Films that contain zinc: mean nearest-neighbour distance and surface energy

For 9 films that contain zinc, mean nearest-neighbour distance and surface energy were calculated with MACE at the MACE-MPA-0 level, and the results are collected below.

```
crystal	crystal structure	film	mean nearest-neighbour distance (Å)	surface energy (J/m²)
ZnMoO4(001)	P2/c	7.3 Å	1.85	0.7
ZnGeN2(010)	P2_1/c	9.6 Å	1.88	1.3
ZnSnO3(001)	C2/m	17.7 Å	1.98	0.6
MgZnCdO3(010)	Cm	10.0 Å	1.99	0.9
ZnSnTeC(11-20)	R3m	3.8 Å	2.16	0.3
MgZn4S5(100)	I-4	4.3 Å	2.25	0.6
ZnNiSe2(11-20)	R-3m	3.6 Å	2.34	0.3
ZnHgSeS(11-20)	P3m1	4.1 Å	2.39	0.1
ZnCd2SeS2(11-20)	P3m1	8.3 Å	2.46	0.2
```

At 2.46 Å, the mean nearest-neighbour distance of ZnCd2SeS2(11-20) is the largest in the set, while ZnMoO4(001) comes lowest with 1.85 Å. Where the mean nearest-neighbour distance is larger, the surface energy is usually lower. Against this trend, ZnGeN2(010) has a larger mean nearest-neighbour distance than ZnMoO4(001) (1.88 Å and 1.85 Å), but its surface energy of 1.3 J/m² is higher than the 0.7 J/m² of ZnMoO4(001).